## Lattice parameter c and mean nearest-neighbour distance for a set of crystals of space group P-42m that contain phosphorus

I ran GFN1-xTB calculations in tblite 0.8.0 for 10 crystals of space group P-42m that contain phosphorus, and the table below gives the lattice parameter c and mean nearest-neighbour distance that came out of them.

| crystal | c (Å) | mean nearest-neighbour distance (Å) |
|---|---|---|
| B4As2PN | 4.41 | 1.83 |
| B4SbAs2P | 4.78 | 2.04 |
| Al4As2PN | 5.29 | 2.19 |
| Al4SbAsP2 | 5.60 | 2.41 |
| Al2GaInP4 | 5.63 | 2.42 |
| Al4SbAs2P | 5.65 | 2.40 |
| Ga4SbAsP2 | 5.78 | 2.49 |
| Ga4SbAs2P | 5.84 | 2.50 |
| In4SbAsP2 | 6.11 | 2.62 |
| In4SbAs2P | 6.16 | 2.63 |

The lattice parameter c and the mean nearest-neighbour distance broadly go together here, so that a larger lattice parameter c usually comes with a larger mean nearest-neighbour distance. Not every pair fits, though. Al4SbAs2P has a lattice parameter c of 5.65 Å and Al4SbAsP2 one of 5.60 Å, so Al4SbAs2P is the one with the larger lattice parameter c, and still its mean nearest-neighbour distance of 2.40 Å is smaller than the 2.41 Å of Al4SbAsP2. The lattice parameter c ranges from 4.41 Å for B4As2PN up to 6.16 Å for In4SbAs2P. The mean lattice parameter c is 5.97 Å for the 3 crystals that contain indium and 5.34 Å for all the others. Take Al4SbAsP2 5.60 Å, Ga4SbAsP2 5.78 Å, In4SbAsP2 6.11 Å, where one element moves down its group and the rest stay the same. The lattice parameter c goes up at every step.